Crystals that contain tantalum: density of states near the Fermi level and Fermi velocity

For 13 crystals that contain tantalum, the density of states near the Fermi level and Fermi velocity were calculated with rev-vdW-DF2 using CP2K 2026.2. The results are collected in the following table. The geometries were not optimized with the present method. They had been relaxed with PBEsol in advance. Unlike the other columns, the mean atomic mass is derived from the formula alone and not from the calculations.

| crystal | structure | mean atomic mass (u) | DOS within 0.2 eV of the Fermi level (states/eV per atom) | mean Fermi velocity (×10⁵ m/s) |
|---|---|---|---|---|
| ZrTaZnPd | P4mm | 111.0 | 1.0 | 3.5 |
| ZrTaZnPt | P4mm | 133.2 | 0.9 | 3.8 |
| TaNbRu2 | P4/mmm | 119.0 | 0.9 | 4.0 |
| ZrTaZnIr | P4mm | 132.4 | 0.8 | 3.5 |
| TaVN | P3m1 | 82.0 | 0.5 | 4.7 |
| TaNbC2 | R3m | 74.5 | 0.4 | 5.4 |
| TaVC | P3m1 | 81.3 | 0.4 | 2.6 |
| TaNbC2 | R-3m | 74.5 | 0.3 | 7.7 |
| TaB2 | P6/mmm | 67.5 | 0.3 | 8.7 |
| TaWC | P3m1 | 125.6 | 0.3 | 6.7 |
| TaNbC2 | P4/mmm | 74.5 | 0.3 | 8.7 |
| HfTaCN | R3m | 96.4 | 0.3 | 7.9 |
| Ta2C | CdI2 type | 124.6 | 0.2 | 4.6 |

- Ordering the crystals by Fermi velocity shows that the density of states near the Fermi level mostly runs the other way. Those with a higher Fermi velocity usually have a lower density of states near the Fermi level.
- The trend does not hold for all pairs. The Fermi velocity of TaNbRu2 is higher than that of TaVC (4.0 ×10⁵ m/s against 2.6 ×10⁵ m/s), but its density of states near the Fermi level is higher (0.9 states/eV per atom against 0.4 states/eV per atom).
- TaNbC2 (R-3m) and Ta2C also depart from the tendency. The Fermi velocity of TaNbC2 (R-3m) is higher (7.7 ×10⁵ m/s compared with 4.6 ×10⁵ m/s), but its density of states near the Fermi level is higher, at 0.3 states/eV per atom against 0.2 states/eV per atom for Ta2C.
- Separating out the 3 crystals that contain zirconium gives a mean Fermi velocity of 3.6 ×10⁵ m/s for this subset and 6.1 ×10⁵ m/s for the others.